Calculated values of the band gaps are presented for 12 crystals that contain lutetium. The calculations were carried out with FLEUR MaX-R8.1 at the WC level. The crystal structures had previously been relaxed with PBE. Values of the mean atomic mass are derived from the formula rather than from the calculations.

```
crystal	structure	mean atomic mass (u)	band gap (eV)
LuScAl2O6	P-3m1	36.99	3.659
LuYSc2O6	P-6m2	44.98	2.988
LuAl2BiO6	P4/mmm	53.39	2.690
LuGaO3	P6_3/mmc	58.54	2.162
LaLuY2O6	P3m1	58.77	3.821
LuCo3B2	P6/mmm	62.23	0.000
LuFeAg2O4	C2/m	63.82	0.192
Lu2O3	R-3c	79.59	3.954
LuN	rock salt	94.49	0.000
LuS	zinc blende	103.52	0.000
LuS	rock salt	103.52	0.000
Lu4Se3S	Pm-3m	121.11	0.000
```

The mean atomic mass of LuGaO3 (58.54 u) is very close to that of LaLuY2O6 (58.77 u), whereas their band gaps are distinctly different, at 2.162 eV and 3.821 eV respectively. In broad terms, the band gap tends to be smaller where the mean atomic mass is higher.

One exception is Lu2O3 relative to LuAl2BiO6. The mean atomic mass is 79.59 u for Lu2O3 and 53.39 u for LuAl2BiO6, but the band gap of Lu2O3, 3.954 eV, is larger than the 2.690 eV of LuAl2BiO6. Averaged over the 7 crystals that contain oxygen, the band gap is 2.781 eV. For the other crystals the mean is 0.000 eV.